This table collects 9 crystals of space group P4mm that contain fluorine together with their lattice parameter c, volume per atom and band gap. The values come from calculations with PBEsol, run in VASP 6.6.1.

| crystal | c (Å) | volume per atom (Å³) | band gap (eV) |
|---|---|---|---|
| Ba2IBrF2 | 7.8387 | 26.808 | 4.2 |
| Ba2BrClF2 | 7.2929 | 23.508 | 4.9 |
| Sr2Au2SeSF2 | 8.9593 | 18.689 | 0.3 |
| BaZrS2F2 | 7.3401 | 17.306 | 0.2 |
| BaSrCu2S2F2 | 8.7649 | 17.263 | 1.7 |
| Sr2Cu2SeSF2 | 8.6714 | 16.996 | 1.5 |
| ZrPbS2F2 | 7.4406 | 16.766 | 1.6 |
| EuZrS2F2 | 6.8833 | 15.364 | 0.0 |
| YbZrS2F2 | 6.5910 | 14.268 | 0.0 |

The largest volume per atom belongs to Ba2IBrF2 (26.808 Å³), and the smallest to YbZrS2F2 (14.268 Å³). There is a tendency here: a larger band gap usually goes along with a larger volume per atom.

Here is one case that does not fit: the band gap is 1.6 eV for ZrPbS2F2 and 0.2 eV for BaZrS2F2, while the volume per atom is 16.766 Å³ for ZrPbS2F2 and 17.306 Å³ for BaZrS2F2, so ZrPbS2F2 has the smaller volume per atom of the two. A further exception shows up when we compare BaSrCu2S2F2 with Sr2Au2SeSF2. Even though BaSrCu2S2F2 has the larger band gap of the two (1.7 eV versus 0.3 eV), the volume per atom of BaSrCu2S2F2 is smaller, with 17.263 Å³ while Sr2Au2SeSF2 reaches 18.689 Å³. Averaged over the 4 crystals that contain barium, the volume per atom is 21.221 Å³. Over all the others, it is 16.417 Å³.

One thing to know about PBEsol: its band gaps are usually too small compared with measurements. These results don't tell us which crystals can be made in practice. Some of the crystals here exist only on paper.